Calculated with MACE-MPA-0 in MACE, the formation energy, volume per atom and bulk modulus of 8 crystals that contain nickel are collected in the table below.

```
crystal            formation energy (eV/atom)  volume per atom (Å³)  bulk modulus (GPa)
Ni12Pd2Pt (C2/m)                        0.054                12.041               206.4
CrFeNi2 (P4mm)                          0.034                11.276               188.3
FeNi (P4/mmm)                          -0.051                11.384               179.5
Co3Ni4Cu3 (P4mm)                        0.022                11.279               176.1
CoNi5Ir2Si8 (Pm)                       -0.554                12.678               170.5
MgNi2Sn (Heusler)                      -0.278                14.649               116.8
ZrAlInNi2 (Cmmm)                       -0.361                16.229               109.2
NiAu2PtSi4 (Pm)                        -0.235                16.560                93.7
```

Crystals with a higher bulk modulus mostly have a smaller volume per atom. Against the tendency, Ni12Pd2Pt has a higher bulk modulus than Co3Ni4Cu3 (206.4 GPa against 176.1 GPa) and still a volume per atom that is larger, 12.041 Å³ against 11.279 Å³. Bulk modulus ranges from 93.7 GPa for NiAu2PtSi4 to 206.4 GPa for Ni12Pd2Pt.